Bulk modulus, Poisson's ratio, mean nearest-neighbour distance and Debye temperature for a set of crystals of space group P2

This table gives calculated values of the bulk modulus, Poisson's ratio, mean nearest-neighbour distance and Debye temperature for 8 crystals of space group P2. All values come from MACE-MPA-0 calculations run in MACE.

\begin{tabular}{lrrrr}
\hline
crystal & bulk modulus (GPa) & Poisson's ratio & mean nearest-neighbour distance (Å) & elastic Debye temperature (K) \\
\hline
NiCu3Ir4 & 241 & 0.33 & 2.596 & 336.8 \\
TiTaVSi6 & 197 & 0.22 & 2.519 & 659.1 \\
ZrHfNb2O8 & 190 & 0.36 & 2.018 & 443.3 \\
HfTaVSi6 & 189 & 0.23 & 2.541 & 551.7 \\
ZrTaVSi6 & 188 & 0.23 & 2.538 & 599.0 \\
MgTa2SiO8 & 186 & 0.29 & 1.874 & 539.2 \\
LaYTa2O8 & 128 & 0.30 & 2.006 & 390.3 \\
YScNb2O8 & 122 & 0.38 & 1.978 & 374.6 \\
\hline
\end{tabular}

The bulk modulus and the mean nearest-neighbour distance tend to move together in this table, although not every pair of crystals follows the pattern. Not every pair fits. Take TiTaVSi6 (bulk modulus 197 GPa, mean nearest-neighbour distance 2.519 Å) and HfTaVSi6 (bulk modulus 189 GPa, mean nearest-neighbour distance 2.541 Å): TiTaVSi6 has the higher bulk modulus, yet its mean nearest-neighbour distance is smaller. HfTaVSi6 (bulk modulus 189 GPa, mean nearest-neighbour distance 2.541 Å) and MgTa2SiO8 (bulk modulus 186 GPa, mean nearest-neighbour distance 1.874 Å) show that two crystals with nearly equal bulk modulus can differ clearly in mean nearest-neighbour distance.

Keep in mind that these results do not show whether every crystal here can actually be made, and some are known only from calculations.